The table gives density, volume per atom and degree of spin polarisation near the Fermi level of 7 crystals of space group P-3m1. These are calculated values, obtained with PBEsol in GPAW.

\begin{tabular}{lrrr}
\hline
crystal & density (g/cm³) & volume per atom (Å³) & degree of spin polarisation (\%) \\
\hline
CrFeBi2 & 10.78 & 20.25 & 46.4 \\
CrFeSb2 & 8.23 & 17.72 & 55.6 \\
CrFeAs2 & 7.43 & 14.39 & 37.5 \\
CoGe & 7.94 & 13.77 & 44.0 \\
Fe3Co2Pd & 9.09 & 11.93 & 73.9 \\
Mn2FeO3 & 5.88 & 10.07 & 7.5 \\
Mn2CoO3 & 6.14 & 9.77 & 2.5 \\
\hline
\end{tabular}

Fe3Co2Pd has the highest degree of spin polarisation near the Fermi level in the table, at 73.9 %. Mn2CoO3 has the lowest, at 2.5 %. In most cases, a higher density goes with a higher degree of spin polarisation near the Fermi level. An exception: CrFeBi2 has a higher density than CrFeSb2 (10.78 g/cm³, 8.23 g/cm³), but a lower degree of spin polarisation near the Fermi level (46.4 %, 55.6 %).